## Crystals that contain zirconium: band gap and effective electron mass

I calculated the band gap and effective electron mass of 13 crystals that contain zirconium with PBE in SIESTA, and the results are in the table below. The crystal structures were relaxed beforehand with a different method, PBEsol.

| crystal | band gap (eV) | electron mass (mₑ) |
|---|---|---|
| ZrHf3O8 (I-42m) | 4.401 | 0.81 |
| SrCaZr2O6 (P4/mmm) | 3.270 | 0.49 |
| BaSrZr2O6 (Fm-3m) | 3.199 | 0.48 |
| BaSrZr2O6 (P4/mmm) | 3.191 | 0.48 |
| ZrSn2Pb3O9 (Cm) | 2.916 | 0.51 |
| ZrHfSn2O6 (R3m) | 2.721 | 0.40 |
| BaLa2ZrO6 (P2_1/c) | 2.467 | 0.66 |
| BaSrZrTiO6 (F-43m) | 2.388 | 0.58 |
| Zr2SnPbO8 (Cmm2) | 1.299 | 0.44 |
| La2ZrPbO6 (P2_1/c) | 1.117 | 0.72 |
| ZrPbBi2O6 (R32) | 1.105 | 2.93 |
| ZrS2 (Pca2_1) | 0.849 | 0.82 |
| Ba3SrZr2Pb2O12 (I4mm) | 0.537 | 0.21 |

Of all the crystals here, ZrPbBi2O6 has the largest effective electron mass (2.93 mₑ), while Ba3SrZr2Pb2O12 has the smallest (0.21 mₑ). The band gap does not follow the effective electron mass in any obvious pattern here. Compare ZrHf3O8 and ZrS2. Their effective electron masses are 0.81 mₑ and 0.82 mₑ, nearly equal, but their band gaps are 4.401 eV and 0.849 eV.